**Listing of maximum gap near the Fermi level and maximum atomic spin moment for point defects in crystals that contain zinc**

Below are 6 point defects in crystals that contain zinc with their maximum gap near the Fermi level and maximum atomic spin moment, each calculated in SIESTA 5.4.2 using optB88-vdW. The crystal structures come from an earlier relaxation with r2SCAN.

```
crystal,crystal structure,defect,max. gap near the Fermi level (eV),max. spin moment of an atom (μB)
MgZn2O3,I-4m2,"Mg vacancy, cell of 29 atoms",1.75,0.292
ZnS,wurtzite,5.56% Cr,1.11,3.730
Mg2Zn3O5,R-3m,"Ag-doped, cell of 40 atoms",0.90,0.349
Mg2ZnO3,P2_1/m,"Zn vacancy, cell of 23 atoms",3.55,0.246
ZnAl2O4,spinel,"Se-doped, cell of 56 atoms",2.75,0.477
ZnO,wurtzite,"Ag-doped, cell of 36 atoms",0.68,0.272
```

At the top in maximum atomic spin moment stands ZnS with 5.56% Cr with 3.730 μB, at the bottom the Zn vacancy in Mg2ZnO3 with 0.246 μB. Sorted by maximum atomic spin moment, the crystals show no clear pattern in maximum gap near the Fermi level. Splitting the table gives a mean maximum atomic spin moment of 0.296 μB for the 3 crystals that contain magnesium and 1.493 μB for the rest.